## Maximum atomic spin moment and Fermi velocity, computed for crystals of space group Cmmm

Values of maximum atomic spin moment and Fermi velocity for 7 crystals of space group Cmmm are given below. They were computed with VASP 6.6.1 using r2SCAN. The calculations use structures previously relaxed with PBEsol. The column for mean atomic mass is computed from the formula alone.

| crystal | max. spin moment of an atom (μB) | mean atomic mass (u) | mean Fermi velocity (×10⁵ m/s) |
|---|---|---|---|
| Ni3Cu | 0.7 | 59.91 | 3.1 |
| NiAg | 0.5 | 83.28 | 4.0 |
| Co2NiPt | 2.0 | 92.91 | 4.1 |
| Co2NiPd | 2.0 | 70.74 | 4.3 |
| CoRu | 2.1 | 80.00 | 4.6 |
| MnW | 2.1 | 119.39 | 4.9 |
| NbFe | 2.3 | 74.38 | 5.5 |

The largest value of Fermi velocity belongs to NbFe (5.5 ×10⁵ m/s), the smallest to Ni3Cu (3.1 ×10⁵ m/s). The data show a general tendency for Fermi velocity to increase as maximum atomic spin moment increases. Ni3Cu and NiAg do not follow this tendency. The maximum atomic spin moment of Ni3Cu is larger (0.7 μB vs. 0.5 μB), yet its Fermi velocity is lower than that of NiAg (3.1 ×10⁵ m/s vs. 4.0 ×10⁵ m/s).